# Calculated values of linear thermal expansion coefficient at 300 K, Drude plasma energy and c-axis product of resistivity and mean free path for a set of crystals that contain silicon

We ran PBEsol calculations in VASP for 7 crystals that contain silicon, and the table shows the resulting linear thermal expansion coefficient at 300 K, Drude plasma energy and c-axis product of resistivity and mean free path.

| crystal | structure | linear thermal expansion at 300 K (×10⁻⁶/K) | Drude plasma energy (eV) | c-axis product of resistivity and mean free path (×10⁻¹⁶ Ω m²) |
|---|---|---|---|---|
| LaIr2Si2 | I4/mmm | 7.1 | 4.025 | 11.04 |
| HfNiRuSi2 | I-4m2 | 7.7 | 4.660 | 8.65 |
| CaCu2Si2 | I4/mmm | 12.8 | 5.923 | 9.54 |
| LaNi2Si2 | I4/mmm | 10.2 | 4.635 | 9.41 |
| ZrFe2Si2 | I4/mmm | 6.9 | 4.128 | 9.35 |
| CaNi2Si2 | I4/mmm | 11.8 | 5.429 | 10.96 |
| CaIrSi3 | I4mm | 9.3 | 4.400 | 12.99 |

Among the crystals in the table, CaCu2Si2 has the largest linear thermal expansion coefficient at 300 K at 12.8 ×10⁻⁶/K, and ZrFe2Si2 has the smallest at 6.9 ×10⁻⁶/K. On the whole, linear thermal expansion coefficient at 300 K and Drude plasma energy rise together here: a larger linear thermal expansion coefficient at 300 K usually comes with a higher Drude plasma energy. The trend does not hold for LaIr2Si2 and ZrFe2Si2. LaIr2Si2 has a larger linear thermal expansion coefficient at 300 K than ZrFe2Si2 (7.1 ×10⁻⁶/K and 6.9 ×10⁻⁶/K). Its Drude plasma energy of 4.025 eV is still lower than the 4.128 eV of ZrFe2Si2. Of the crystals in the table, 3 contain calcium. Their mean linear thermal expansion coefficient at 300 K is 11.3 ×10⁻⁶/K, while the rest average 8.0 ×10⁻⁶/K.